# Calculated lattice parameter a and formation energy for crystals of space group P3m1 that contain carbon

The lattice parameter a and formation energy of 12 crystals of space group P3m1 that contain carbon were computed in SIESTA 5.4.2 at the PBEsol level and are listed here. Of the quantities shown, the mean atomic mass is the one set by the formula alone.

| crystal | a (Å) | mean atomic mass (u) | formation energy (eV/atom) |
|---|---|---|---|
| VW2Mo3C6 | 2.8876 | 65 | -0.24 |
| TaW2Mo3C6 | 2.9157 | 76 | -0.26 |
| NbW2Mo3C6 | 2.9162 | 68 | -0.25 |
| NbVCN | 2.9304 | 42 | -0.98 |
| Si4GeC3 | 3.0422 | 28 | 0.06 |
| TaAlCN | 3.2280 | 58 | -0.61 |
| TiNb2SiC4 | 3.3449 | 39 | 0.00 |
| GeSnPbC | 3.4932 | 103 | 0.77 |
| Si4Ge3C | 3.7232 | 43 | 0.29 |
| SnGeSiC | 3.7328 | 58 | 0.41 |
| Ge5C | 3.8031 | 63 | 0.44 |
| Ge2Sn9C | 4.3776 | 102 | 0.33 |

The highest formation energy in the table belongs to GeSnPbC, at 0.77 eV/atom, and the lowest to NbVCN, at -0.98 eV/atom. Crystals with a larger lattice parameter a mostly have a higher formation energy as well.

The tendency fails for NbVCN and VW2Mo3C6. Although NbVCN has the larger lattice parameter a, 2.9304 Å against 2.8876 Å, its formation energy of -0.98 eV/atom is lower than the -0.24 eV/atom of VW2Mo3C6. Down the group, the formation energy falls without a break: VW2Mo3C6 -0.24 eV/atom, NbW2Mo3C6 -0.25 eV/atom, TaW2Mo3C6 -0.26 eV/atom. The lattice parameter a barely differs between NbW2Mo3C6 (2.9162 Å) and NbVCN (2.9304 Å), while the formation energy does: -0.25 eV/atom against -0.98 eV/atom.